**Calculated Poisson's ratio and basal-plane thermal expansion coefficient at 300 K for crystals of three elements**

The table below lists the Poisson's ratio and basal-plane thermal expansion coefficient at 300 K of 12 crystals of three elements, as calculated with PET-OMAD-S in UPET 0.3.1.

| crystal | structure | Poisson's ratio | basal-plane thermal expansion coefficient at 300 K (×10⁻⁶/K) |
|---|---|---|---|
| K2PtC2 | P-3m1 | 0.3027 | 37 |
| AlGaF6 | R-3 | 0.0174 | 35 |
| AlInF6 | R-3 | 0.0748 | 24 |
| LiIO3 | P6_3 | 0.1899 | 22 |
| LiBiSe2 | R-3m | 0.2579 | 20 |
| GaInN2 | R-3m | 0.3014 | 17 |
| AlAgO2 | P6_3/mmc | 0.3305 | 10 |
| Sc2InN3 | I4/mmm | 0.2359 | 9 |
| Al2GaN3 | P-3m1 | 0.2266 | 8 |
| Al2GaN3 | I4/mmm | 0.2079 | 8 |
| NiIrRu2 | P-6m2 | 0.2918 | 6 |
| AlGa2N3 | P3m1 | 0.2638 | 4 |

The basal-plane thermal expansion coefficient at 300 K ranges from 4 ×10⁻⁶/K for AlGa2N3 to 37 ×10⁻⁶/K for K2PtC2. For this set, the basal-plane thermal expansion coefficient at 300 K and the Poisson's ratio appear to be unrelated. Separating the 5 crystals that contain nitrogen from the others gives mean basal-plane thermal expansion coefficients at 300 K of 9 ×10⁻⁶/K and 22 ×10⁻⁶/K, respectively.